**Table of formation energy and Fermi velocity: crystals of two elements**

For 18 crystals of two elements, the following table gives the formation energy and Fermi velocity. All values were calculated with rSCAN, using GPAW.

| crystal | structure | formation energy (eV/atom) | mean Fermi velocity (×10⁵ m/s) |
|---|---|---|---|
| BiSb | zinc blende | 0.2759 | 5.5 |
| CoSi | P6_3/mmc | 0.2598 | 3.6 |
| Li2La | P6/mmm | 0.0992 | 3.8 |
| Cu2Rh | CdI2 type | 0.0385 | 3.8 |
| AuPt | R-3m | 0.0285 | 7.0 |
| SrMg3 | Fm-3m | −0.0179 | 5.8 |
| In2Ag | antifluorite | −0.0595 | 13.0 |
| YMg3 | Fm-3m | −0.1020 | 6.8 |
| TiCu2 | P6/mmm | −0.1044 | 4.3 |
| TaAl | WC type | −0.2247 | 6.3 |
| In2Au | antifluorite | −0.3029 | 12.0 |
| Zn2Pt | antifluorite | −0.3835 | 11.0 |
| AlRu | WC type | −0.5050 | 7.1 |
| ZnSe | rock salt | −0.5157 | 4.6 |
| HfH2 | fluorite | −0.5536 | 2.9 |
| LaHg | CsCl type | −0.5612 | 3.2 |
| MoP | WC type | −0.7382 | 6.3 |
| TaC | rock salt | −0.7610 | 10.0 |

No crystal in the table exceeds BiSb in formation energy, which reaches 0.2759 eV/atom there, and none falls below TaC, at −0.7610 eV/atom. Knowing the Fermi velocity of a crystal in this table tells us little about its formation energy. AuPt and AlRu have nearly the same Fermi velocity (7.0 ×10⁵ m/s and 7.1 ×10⁵ m/s), but clearly different formation energy (0.0285 eV/atom and −0.5050 eV/atom).